The table lists the maximum atomic spin moment and density of states near the Fermi level of 6 point defects in crystals that contain aluminium, calculated with r2SCAN in the unnamed code. These calculations start from structures relaxed with PBE.

```json
[
  {"crystal": "Ta3AlC2", "crystal structure": "P6_3/mmc", "defect": "16.7% Fe", "max. spin moment of an atom (μB)": 3.193, "DOS within 0.4 eV of the Fermi level (states/eV per atom)": 0.27},
  {"crystal": "HfNbAl6", "crystal structure": "C2/m", "defect": "Fe-doped, cell of 24 atoms", "max. spin moment of an atom (μB)": 2.872, "DOS within 0.4 eV of the Fermi level (states/eV per atom)": 0.32},
  {"crystal": "AlCo", "crystal structure": "CsCl type", "defect": "Co-on-Al antisite, cell of 32 atoms", "max. spin moment of an atom (μB)": 2.179, "DOS within 0.4 eV of the Fermi level (states/eV per atom)": 0.44},
  {"crystal": "Al3CoNiPt", "crystal structure": "C2/m", "defect": "Pd-doped, cell of 24 atoms", "max. spin moment of an atom (μB)": 1.338, "DOS within 0.4 eV of the Fermi level (states/eV per atom)": 0.30},
  {"crystal": "Al2CoPt", "crystal structure": "P4/mmm", "defect": "Ag-doped, cell of 32 atoms", "max. spin moment of an atom (μB)": 1.087, "DOS within 0.4 eV of the Fermi level (states/eV per atom)": 0.27},
  {"crystal": "Al2CoCu", "crystal structure": "P4/mmm", "defect": "Cu-on-Co antisite, cell of 32 atoms", "max. spin moment of an atom (μB)": 0.847, "DOS within 0.4 eV of the Fermi level (states/eV per atom)": 0.29}
]
```

The density of states near the Fermi level and the maximum atomic spin moment show no clear relation in this table.